Let us work through a set of 9 crystals of three elements. Their mean nearest-neighbour distance and transverse speed of sound were calculated with GPAW at the PBEsol level and are listed below.

| crystal | structure | mean nearest-neighbour distance (Å) | transverse speed of sound (km/s) |
|---|---|---|---|
| InSbTe2 | R-3m | 3.1062 | 1.8 |
| LiIn2Ir | Heusler | 2.7882 | 2.0 |
| Ba3GeSe4 | P4/mmm | 3.0509 | 2.1 |
| LiInSn | half-Heusler | 2.8873 | 2.1 |
| In3As2N | I-4m2 | 2.4258 | 2.2 |
| Ca2LiTl | Heusler | 3.2955 | 2.2 |
| ZrGeC2 | P3m1 | 2.0336 | 3.1 |
| YInN2 | R-3m | 2.3692 | 3.5 |
| Si7GeC8 | F-43m | 1.8943 | 7.1 |

As a rule, a higher transverse speed of sound tends to come with a smaller mean nearest-neighbour distance in this table, though not in every case. A departure from this is found for Ca2LiTl and LiIn2Ir. Although the transverse speed of sound of Ca2LiTl is higher (2.2 km/s versus 2.0 km/s), its mean nearest-neighbour distance is larger (3.2955 Å versus 2.7882 Å). The largest mean nearest-neighbour distance in the table belongs to Ca2LiTl (3.2955 Å). The smallest belongs to Si7GeC8 (1.8943 Å).